The following values of the maximum shift of a host atom, defect formation energy, density of states near the Fermi level and outward shift of the neighbours refer to 17 point defects in crystals that contain sulfur and were obtained from rev-vdW-DF2 calculations performed with VASP 6.6.1.

\begin{tabular}{lrrrrrr}
\hline
crystal & crystal structure & defect & max. shift of a host atom (Å) & defect formation energy (eV) & DOS within 0.4 eV of the Fermi level (states/eV per atom) & mean outward shift of neighbours (Å) \\
\hline
VMoS4 & P-6m2 & Mo vacancy, cell of 23 atoms & 0.04 & 6.717 & 0.666 & 0.006 \\
NbS2 & P6\_3/mmc & Nb vacancy, cell of 23 atoms & 0.07 & 5.684 & 0.629 & 0.035 \\
NbWMo2S8 & Pmm2 & Mo vacancy (site 1 of 2), cell of 23 atoms & 0.09 & 6.507 & 0.599 & 0.030 \\
TiMoS4 & R3m & Mo vacancy, cell of 23 atoms & 0.61 & 6.097 & 0.470 & 0.083 \\
ZrHfTe2S2 & Pm & S vacancy (next to 2 Hf and 1 Zr), cell of 23 atoms & 0.38 & 4.119 & 0.430 & 0.372 \\
Hf3Te3Se2S & P3m1 & Se vacancy (site 1 of 2), cell of 35 atoms & 0.05 & 4.020 & 0.363 & 0.048 \\
Pt3TeSe4S & Cm & Te-on-Pt antisite (next to 2 S and 4 Se), cell of 27 atoms & 0.33 & 1.412 & 0.316 & 0.227 \\
NbW2SnS8 & P-6m2 & S vacancy (site 1 of 4), cell of 35 atoms & 0.10 & 3.885 & 0.309 & 0.017 \\
NbMoSe3S & P3m1 & Mo-on-Se antisite (site 3 of 3), cell of 24 atoms & 0.30 & 3.519 & 0.296 & -0.003 \\
NbWS4 & P-6m2 & Nb vacancy, cell of 23 atoms & 0.06 & 5.546 & 0.279 & 0.037 \\
Ta2PdS6 & C2/m & S vacancy (site 1 of 3), cell of 26 atoms & 0.27 & 2.080 & 0.252 & 0.138 \\
PtSeS & P-3m1 & Se-on-S antisite, cell of 24 atoms & 0.10 & 0.107 & 0.246 & 0.038 \\
TaWS4 & P-6m2 & S vacancy (next to 3 Ta), cell of 23 atoms & 0.32 & 3.048 & 0.246 & 0.152 \\
TaMo3Se4S4 & P3m1 & Se vacancy (site 1 of 4), cell of 35 atoms & 0.05 & 2.820 & 0.242 & -0.013 \\
ReMo3S8 & Pmm2 & S vacancy (site 4 of 4), cell of 23 atoms & 0.16 & 1.949 & 0.240 & 0.053 \\
Hf2Te2SeS & P3m1 & Hf vacancy (3-fold site), cell of 23 atoms & 0.69 & 4.428 & 0.237 & -0.024 \\
ZrWSeS3 & P3m1 & S-on-Se antisite, cell of 24 atoms & 0.23 & -0.657 & 0.199 & -0.079 \\
\hline
\end{tabular}

The highest density of states near the Fermi level in the table belongs to the Mo vacancy in VMoS4 (0.666 states/eV per atom), the lowest to the S-on-Se antisite in ZrWSeS3 (0.199 states/eV per atom). In general, a higher defect formation energy goes together with a higher density of states near the Fermi level in this set, although the relation is not strict. The tendency does not hold for the Hf vacancy in Hf2Te2SeS and the Te-on-Pt antisite in Pt3TeSe4S. With a defect formation energy of 4.428 eV, the Hf vacancy in Hf2Te2SeS exceeds the Te-on-Pt antisite in Pt3TeSe4S (1.412 eV) in this respect, but its density of states near the Fermi level of 0.237 states/eV per atom is lower than that of the Te-on-Pt antisite in Pt3TeSe4S, which is 0.316 states/eV per atom. The energies listed apply to neutral defects, where atoms are exchanged with the pure elements.